Here we look at 12 crystals of space group I-4m2. For each of them the table gives the density and volume per atom, calculated with MACE-MPA-0 in MACE.

| crystal | density (g/cm³) | volume per atom (Å³) |
|---|---|---|
| Mg2Zn3O5 | 4.368 | 12.3 |
| Zr2HfSiO8 | 5.690 | 12.6 |
| Hf2GeSnO8 | 7.380 | 12.7 |
| LaNbSiGeO8 | 4.973 | 12.8 |
| GaSi | 4.842 | 16.8 |
| SmGa3Pd | 8.167 | 18.9 |
| Ga2CuPS2 | 4.155 | 19.9 |
| BaNiCuAs2 | 6.518 | 20.9 |
| Mg6ZnS7 | 2.269 | 22.8 |
| TlAgSe2 | 7.538 | 25.9 |
| LaGeSn | 6.634 | 27.6 |
| Ga5Sb4As | 5.292 | 28.6 |

Of all the crystals listed, SmGa3Pd has the highest density, at 8.167 g/cm³. The lowest density belongs to Mg6ZnS7, at 2.269 g/cm³. The density and the volume per atom seem to vary independently of each other in this table. Mean atomic mass in u, divided by volume per atom in Å³ and multiplied by 1.6605, gives the density in g/cm³. In other words, density is simply mass per atom over volume per atom. Although BaNiCuAs2 and LaGeSn differ little in density (6.518 g/cm³ against 6.634 g/cm³), their volumes per atom are clearly apart: 20.9 Å³ against 27.6 Å³.